# The electron affinity, ionisation energy and maximum atomic spin moment of films that contain oxygen

The table lists the electron affinity, ionisation energy and maximum atomic spin moment of 10 films that contain oxygen. The values were calculated with PBE in CP2K 2026.2.

```
crystal           crystal structure                     film  electron affinity (eV)  ionisation energy (eV)  max. spin moment of an atom (μB)
CrO2(001)                         –    7 Å, O at the surface                   6.442                    6.54                              2.97
LiNiO2(100)                    C2/m                    4.8 Å                   6.370                    6.66                              0.64
MnO2(001)                      Pnma                    9.2 Å                   6.092                    6.77                              3.02
NbMnO4(100)                   I-4m2                    7.9 Å                   5.798                    5.88                              3.93
TiNiO3(10-11)                   R-3                    8.4 Å                   5.272                    5.86                              1.56
NbCrO4(110)                  I4_1md                    4.7 Å                   5.077                    6.00                              2.94
Zn2NiO3(110)                      –  10 Å, Ni at the surface                   4.932                    5.22                              1.49
La2AlFeO6(11-20)                R-3                   11.1 Å                   4.419                    5.00                              4.14
MnZnSO(11-20)                  P3m1                    3.6 Å                   3.522                    4.21                              4.73
Li2CuO2(010)                   Immm                    7.4 Å                   2.718                    4.01                              0.62
```

These crystals show no clear trend in the electron affinity with the maximum atomic spin moment. The maximum atomic spin moment of MnZnSO(11-20) is 4.73 μB. This is the largest value in the table. The maximum atomic spin moment of Li2CuO2(010) is the smallest, at 0.62 μB.